# Table of change in volume per atom, substitution energy and distance to the site's neighbours for antimony-doped crystals that contain nitrogen

The change in volume per atom, substitution energy and distance to the site's neighbours in this table belong to 19 antimony-doped crystals that contain nitrogen and result from calculations with PBEsol in the unnamed plane-wave code.

```
crystal     crystal structure                      defect  change in volume (%)  substitution energy (eV)  mean distance to neighbours (Å)
Zr2TaNb5N5               Pmm2  Sb-doped, cell of 26 atoms                 2.425                      4.33                           2.4152
Hf2Ta3NbN6              P-6m2  Sb-doped, cell of 48 atoms                 1.459                      6.67                           2.3373
In8As5N3                I-4m2  Sb-doped, cell of 32 atoms                 1.546                      0.82                           2.7067
NbMoN2                  P-6m2  Sb-doped, cell of 36 atoms                 2.344                      3.92                           2.3301
Zn2PN3                 Cmc2_1  Sb-doped, cell of 36 atoms                 6.551                      5.71                           2.3059
Si3GeSn2N8                 Pm  Sb-doped, cell of 28 atoms                 0.270                      1.70                           2.0395
TiTaNb2N4                P3m1  Sb-doped, cell of 32 atoms                 2.075                      6.26                           2.3421
ZnSiN2                 Pna2_1  Sb-doped, cell of 32 atoms                 4.060                      6.24                           2.0621
CuCSN                     R3m  Sb-doped, cell of 32 atoms                 3.506                      1.86                           2.0765
SiGeSnN4                   Pm  Sb-doped, cell of 28 atoms                 0.274                      1.69                           2.0302
Si3Ge3N8                  P-6  Sb-doped, cell of 28 atoms                 4.069                      6.26                           2.0382
TiTaCN                    R3m  Sb-doped, cell of 28 atoms                 1.972                      6.13                           2.2284
GaN                  wurtzite  Sb-doped, cell of 36 atoms                 3.003                      4.42                           2.2164
InN                  wurtzite  Sb-doped, cell of 36 atoms                 4.899                      2.61                           2.6185
Hf2Ti2NbN5                R3m  Sb-doped, cell of 40 atoms                 1.917                      6.14                           2.2639
HfN                 rock salt  Sb-doped, cell of 54 atoms                 1.039                      7.23                           2.3122
Si2Ge3SnN8                R3m  Sb-doped, cell of 28 atoms                 4.760                      4.87                           2.1032
PtN2                     Pa-3  Sb-doped, cell of 48 atoms                 1.736                      2.43                           2.1529
MoN                    P6_3mc  Sb-doped, cell of 32 atoms                 2.669                      5.72                           2.3509
```

- Of all entries, Sb-doped HfN shows the highest substitution energy (7.23 eV) and Sb-doped In8As5N3 the lowest (0.82 eV).
- The substitution energy goes up and down with no clear dependence on the change in volume per atom.
- The mean substitution energy is 6.68 eV for the 3 crystals that contain hafnium and 4.06 eV for the rest.

The defect energies assume neutral defects and atoms exchanged with the pure elements.